**Results for crystals of space group P-6m2 that contain phosphorus: mean nearest-neighbour distance and density**

The table gives mean nearest-neighbour distance and density for 12 crystals of space group P-6m2 that contain phosphorus, calculated with LDA in VASP 6.6.1. The column of mean atomic mass needs no calculation, only the formula.

\begin{tabular}{lrrr}
\hline
crystal & mean atomic mass (u) & mean nearest-neighbour distance (Å) & density (g/cm³) \\
\hline
Al4B4As3PN4 & 29 & 1.841 & 3.278 \\
CsBa2PI2 & 115 & 3.387 & 4.732 \\
Y4AsPS3 & 62 & 2.688 & 4.372 \\
AlB2PN2 & 18 & 1.717 & 2.351 \\
AlBPN & 21 & 1.815 & 2.450 \\
LiIr6P4 & 117 & 2.380 & 14.083 \\
Sc2AlP3 & 35 & 2.581 & 3.332 \\
Al4B4AsP3N4 & 23 & 1.821 & 2.736 \\
NbPBr & 68 & 2.571 & 5.919 \\
CdCuPF & 56 & 2.237 & 5.595 \\
NbPI & 84 & 2.652 & 6.467 \\
VInP2Br2 & 65 & 2.573 & 4.916 \\
\hline
\end{tabular}

Of the crystals listed, CsBa2PI2 has the largest mean nearest-neighbour distance (3.387 Å). The smallest belongs to AlB2PN2 (1.717 Å). The mean nearest-neighbour distance and the mean atomic mass broadly rise together in this table. Y4AsPS3 goes against this. Its mean nearest-neighbour distance is larger than that of LiIr6P4 (2.688 Å against 2.380 Å), yet its mean atomic mass is lower (62 u against 117 u).